Computed values for films that contain manganese: mean nearest-neighbour distance and surface energy

What follows is a table of 7 films that contain manganese. The mean nearest-neighbour distance and surface energy given for each were calculated in UPET with PET-OMat-S.

| crystal | crystal structure | film | mean nearest-neighbour distance (Å) | surface energy (J/m²) |
|---|---|---|---|---|
| MnFe6(100) | C2/m | 8.7 Å | 2.428 | 2.8 |
| Mg2MnB6(001) | C2/m | 18.6 Å | 1.927 | 1.8 |
| MnGaNi2(100) | I4/mmm | 5.6 Å | 2.467 | 1.8 |
| Mn2FeGe(100) | Ama2 | 6.2 Å | 2.511 | 1.6 |
| MnRh2Sn(110) | Heusler | 6.6 Å | 2.638 | 1.4 |
| MnPtSb(110) | half-Heusler | 6.5 Å | 2.627 | 1.0 |
| CaMn2Pb2(100) | I4/mmm | 9.0 Å | 2.911 | 0.7 |

The surface energy tends to run against the mean nearest-neighbour distance. Crystals whose mean nearest-neighbour distance is larger mostly show a lower surface energy, though not in every case. MnFe6(100) is an exception: its mean nearest-neighbour distance is larger than that of Mg2MnB6(001) (2.428 Å against 1.927 Å), yet its surface energy is higher, 2.8 J/m² against 1.8 J/m². The mean nearest-neighbour distance spans a range from 1.927 Å for Mg2MnB6(001) up to 2.911 Å for CaMn2Pb2(100).